The table below lists band gap, maximum zone-centre phonon frequency without LO shift, minimum optical phonon frequency and volume per atom for 6 crystals that contain caesium, calculated with PBE+D3 in SIESTA.

| crystal | structure | band gap (eV) | max. phonon at Γ, no LO shift (cm⁻¹) | min. optical phonon at Γ (cm⁻¹) | volume per atom (Å³) |
|---|---|---|---|---|---|
| CsRbF2 | P4/mmm | 5.178 | 168 | 45.81 | 25.5 |
| CsKF2 | P4/mmm | 5.054 | 197 | 44.11 | 24.2 |
| Cs2InCuI6 | Fm-3m | 0.000 | 120 | −35.90 | 40.4 |
| CsAgF2 | P4/mmm | 1.619 | 268 | −132.54 | 21.9 |
| CsNaF2 | P4/mmm | 3.988 | 257 | −140.76 | 22.4 |
| CsNaH2O2 | Pm | 2.514 | 3650 | −166.14 | 18.4 |

Of all entries, Cs2InCuI6 has the largest volume per atom, at 40.4 Å³. CsNaH2O2 has the smallest, at 18.4 Å³. There is no pair of crystals here where maximum zone-centre phonon frequency without LO shift and volume per atom rise together. Volume per atom increases steadily down the group: CsNaF2 22.4 Å³, CsKF2 24.2 Å³, CsRbF2 25.5 Å³.

A negative phonon frequency here is the usual way of writing an imaginary one. It indicates that the structure is not stable in this form.